# Reading a table of sheets that contain sulfur: layer spacing and density of states near the Fermi level

We begin with a table of 10 sheets that contain sulfur, giving the layer spacing and density of states near the Fermi level of each as calculated with rev-vdW-DF2 in the program CP2K 2026.2.

```
crystal                   form  layer spacing (Å)  DOS within 0.2 eV of the Fermi level (states/eV per atom)
TiSeS      parallel, S over Ti             6.1333                                                        0.2
TaSeS      parallel, Se over S             6.7758                                                        0.8
ReTeS                 4 layers             6.6755                                                        0.8
TaSnS4                2 layers             5.6881                                                        0.4
W2Te3S                2 layers             7.1983                                                        0.2
ReMoSe2S2             2 layers             6.3659                                                        0.5
Ta2PdS6               2 layers             5.8185                                                        0.1
TaS2       parallel, S over Ta             6.0078                                                        0.5
NbSnS4                2 layers             5.7077                                                        0.4
NbS2                  3 layers             6.0628                                                        0.9
```

The density of states near the Fermi level does not follow the layer spacing in any obvious way here.